## Calculated formation energy, mean nearest-neighbour distance and lattice parameter c of crystals of space group Cc that contain arsenic

We calculate the formation energy, mean nearest-neighbour distance and lattice parameter c of 7 crystals of space group Cc that contain arsenic with MACE-MPA-0+D3(BJ) in MACE 0.3.16, and the table below gives the results. The column of mean atomic masses needs no calculation, since the formula fixes it.

```
crystal   formation energy (eV/atom)  mean nearest-neighbour distance (Å)   c (Å)  mean atomic mass (u)
In3AsP2                       −0.185                                 2.57  7.3233                    80
AlIn2As3                      −0.255                                 2.52  7.2950                    80
Ga3SbAs2                      −0.232                                 2.49  7.9086                    80
GaAl3As4                      −0.400                                 2.45  6.9514                    56
ZnSnAsP                       −0.162                                 2.43  7.0499                    72
Ga3AsP2                       −0.387                                 2.37  6.7611                    58
Al3AsP2                       −0.533                                 2.37  6.7492                    36
```

Sorting the rows by mean nearest-neighbour distance shows that the lattice parameter c mostly grows along with it, so a larger mean nearest-neighbour distance tends to mean a larger lattice parameter c. The tendency does not hold for In3AsP2 and Ga3SbAs2. Although In3AsP2 has the larger mean nearest-neighbour distance of the two, 2.57 Å against 2.49 Å, its lattice parameter c of 7.3233 Å is smaller than the 7.9086 Å of Ga3SbAs2.